## Calculated maximum atomic spin moment, distance to the site's neighbours and maximum gap near the Fermi level of point defects in crystals that contain silicon

I used the unnamed code with PBEsol to calculate the maximum atomic spin moment, distance to the site's neighbours and maximum gap near the Fermi level of 11 point defects in crystals that contain silicon, and the table lists the results.

| crystal | crystal structure | defect | max. spin moment of an atom (μB) | mean distance to neighbours (Å) | max. gap near the Fermi level (eV) |
|---|---|---|---|---|---|
| La2Si2O7 | P2_1/m | 25% Bi | 0.3 | 2.0987 | 2.6 |
| Mg2SiO4 | Cmc2_1 | Sb-doped, cell of 42 atoms | 0.2 | 2.1010 | 2.2 |
| SiGeSn2O8 | P2 | Al-doped, cell of 48 atoms | 0.1 | 1.9001 | 2.1 |
| CdSiSnO5 | C2/c | Ga-doped, cell of 32 atoms | 0.2 | 1.8371 | 2.1 |
| MgSiO3 | Pnma | As-doped, cell of 40 atoms | 0.3 | 2.2973 | 1.8 |
| Si2Ge3SnN8 | Pm | C-doped, cell of 28 atoms | 0.4 | 1.8892 | 1.5 |
| SiC | zinc blende | 12.5% V | 0.7 | 1.9449 | 1.5 |
| SnSiO4 | Cmmm | 3.12% N | 0.6 | 2.0538 | 1.0 |
| HfSiO4 | Cmmm | 6.25% P | 0.3 | 2.0493 | 0.8 |
| TiNi4SiO8 | F-43m | Bi-doped, cell of 28 atoms | 1.5 | 2.3005 | 0.6 |
| SiGeSnN4 | Pm | 12.5% C | 0.4 | 1.9066 | 0.5 |

Where one crystal has a larger maximum gap near the Fermi level than another, its maximum atomic spin moment is in most cases smaller. La2Si2O7 with 25% Bi does not fit this tendency: its maximum gap near the Fermi level is larger than that of Al-doped SiGeSn2O8 (2.6 eV against 2.1 eV), yet its maximum atomic spin moment is larger (0.3 μB against 0.1 μB). At 1.5 μB, the maximum atomic spin moment of Bi-doped TiNi4SiO8 is the largest in the set. The smallest maximum atomic spin moment belongs to Al-doped SiGeSn2O8, with 0.1 μB.